Table of densities for crystals that contain selenium

The table lists densities for 9 crystals that contain selenium, calculated with PBE0 in the unnamed plane-wave code. Unlike the other columns, the mean atomic mass is taken from the formula.

<table>
<tr><th>crystal</th><th>structure</th><th>density (g/cm³)</th><th>mean atomic mass (u)</th></tr>
<tr><td>GaCuSe2</td><td>I-42d</td><td>5.5</td><td>73</td></tr>
<tr><td>Bi2SeO2</td><td>I4/mmm</td><td>9.6</td><td>106</td></tr>
<tr><td>AlCuSe2</td><td>I-42d</td><td>4.7</td><td>62</td></tr>
<tr><td>ZnHgSe2</td><td>Cm</td><td>6.7</td><td>106</td></tr>
<tr><td>InCuSe2</td><td>I-42d</td><td>5.6</td><td>84</td></tr>
<tr><td>CuBSe2</td><td>I-42d</td><td>5.7</td><td>58</td></tr>
<tr><td>ZnSe</td><td>wurtzite</td><td>5.2</td><td>72</td></tr>
<tr><td>HgSe</td><td>wurtzite</td><td>7.9</td><td>140</td></tr>
<tr><td>Sn5PbSe6</td><td>C2/m</td><td>6.4</td><td>106</td></tr>
</table>

Of all entries, Bi2SeO2 has the highest density and AlCuSe2 the lowest density, at 9.6 g/cm³ and 4.7 g/cm³. Where the mean atomic mass is higher, the density is mostly higher as well. Compared with CuBSe2, GaCuSe2 has the higher mean atomic mass (73 u against 58 u), yet its density of 5.5 g/cm³ is lower than the 5.7 g/cm³ of CuBSe2. More room per atom makes GaCuSe2 less dense than CuBSe2, although its atoms are heavier. The volumes per atom are 22.1 Å³ and 17.0 Å³.